A table of volume per atom and density for crystals of space group P-4m2

We calculated the volume per atom and density of 15 crystals of space group P-4m2 with PBEsol, using the unnamed plane-wave code. The results are shown in the table below. The column with the mean atomic mass is different from the others, because it depends only on the formula and not on any calculation.

| crystal | volume per atom (Å³) | density (g/cm³) | mean atomic mass (u) |
|---|---|---|---|
| Ti2PdPtGe2 | 17.14 | 8.761 | 90 |
| AlGaIn2As4 | 25.31 | 5.134 | 78 |
| AlGaIn2Sb4 | 31.60 | 5.342 | 102 |
| MnZnTe2 | 28.36 | 5.497 | 94 |
| MgCdSe2 | 27.10 | 4.513 | 74 |
| LaNbO4 | 12.34 | 6.635 | 49 |
| Ni2RuSi3 | 13.20 | 6.346 | 50 |
| Hf3WO8 | 10.58 | 11.077 | 71 |
| Ti2Al2Cu2PdPt | 14.07 | 8.529 | 72 |
| TiNbO4 | 10.05 | 5.636 | 34 |
| Hg2TeSe | 31.62 | 7.980 | 152 |
| Li2CuAgS2 | 15.56 | 4.435 | 42 |
| Nb6CoRh | 16.25 | 9.186 | 90 |
| AlGaIn2P4 | 22.69 | 4.118 | 56 |
| Si3Sn | 23.23 | 3.628 | 51 |

The volume per atom and the mean atomic mass tend to go together here. In most cases, a crystal whose volume per atom is larger also has a mean atomic mass that is higher, although there can be exceptions. Li2CuAgS2 does not follow this pattern. Its volume per atom of 15.56 Å³ is larger than the 10.58 Å³ of Hf3WO8, yet its mean atomic mass, 42 u, is lower than that of Hf3WO8 (71 u).

Let us look at one more case that does not follow the pattern. For Si3Sn the volume per atom is 23.23 Å³ and for Ti2Al2Cu2PdPt it is 14.07 Å³, so Si3Sn has the larger volume per atom. Even so, its mean atomic mass of 51 u is lower than the value of 72 u for Ti2Al2Cu2PdPt. The crystal with the largest volume per atom is Hg2TeSe (31.62 Å³), and the one with the smallest volume per atom is TiNbO4 (10.05 Å³).

One point to remember is that some of these crystals exist only on paper. Calculations of this kind do not show whether they can all be made.